## Crystals that contain nitrogen: maximum zone-centre phonon frequency without LO shift, elastic constant C44 and Young's modulus

Below are maximum zone-centre phonon frequency without LO shift, elastic constant C44 and Young's modulus of 16 crystals that contain nitrogen. None of the values is measured. They were computed in UPET with PET-OMat-S+D3(BJ).

| crystal | max. phonon at Γ, no LO shift (cm⁻¹) | C44 (GPa) | Young's modulus (GPa) |
|---|---|---|---|
| Hf2CN4 (P-3m1) | 2101.88 | 16.16 | 91 |
| ZnSiN2 (R3m) | 1011.51 | 76.86 | 235 |
| SiGe5N8 (R-3m) | 836.32 | 161.13 | 439 |
| Ge5SnN8 (R-3m) | 790.09 | 137.29 | 364 |
| Ge3Sn3N8 (R3) | 789.59 | 49.05 | 138 |
| LaNbN2Cl2 (R3m) | 787.37 | 12.58 | 39 |
| YSc2AlN4 (P4/mmm) | 786.94 | 143.16 | 342 |
| Sc2AlInN4 (P4/mmm) | 753.73 | 137.34 | 330 |
| Sc3In2N5 (R-3m) | 640.93 | 96.45 | 285 |
| YAlGa2N4 (I-4) | 640.47 | 80.00 | 159 |
| YScIn2N4 (R3m) | 597.65 | 90.81 | 257 |
| Y2ScInN4 (R3m) | 592.27 | 92.35 | 259 |
| ZnCdNCl (P3m1) | 591.38 | 3.29 | 22 |
| Y2InN3 (P-3m1) | 560.93 | 85.30 | 238 |
| MgPbN2 (R-3m) | 489.05 | 80.47 | 226 |
| In6As5N (P31m) | 467.76 | 20.98 | 67 |

Sorting by Young's modulus roughly sorts by elastic constant C44 too. The crystals with a higher Young's modulus mostly show a higher elastic constant C44. Compare Hf2CN4 with In6As5N. The Young's modulus of Hf2CN4 is higher, at 91 GPa against 67 GPa. The elastic constant C44 of Hf2CN4 is lower, at 16.16 GPa against 20.98 GPa. This breaks the trend. No crystal here exceeds SiGe5N8 in Young's modulus, at 439 GPa. None falls below ZnCdNCl, at 22 GPa. A mean Young's modulus of 314 GPa holds for the 3 crystals that contain germanium. The remaining ones average 196 GPa.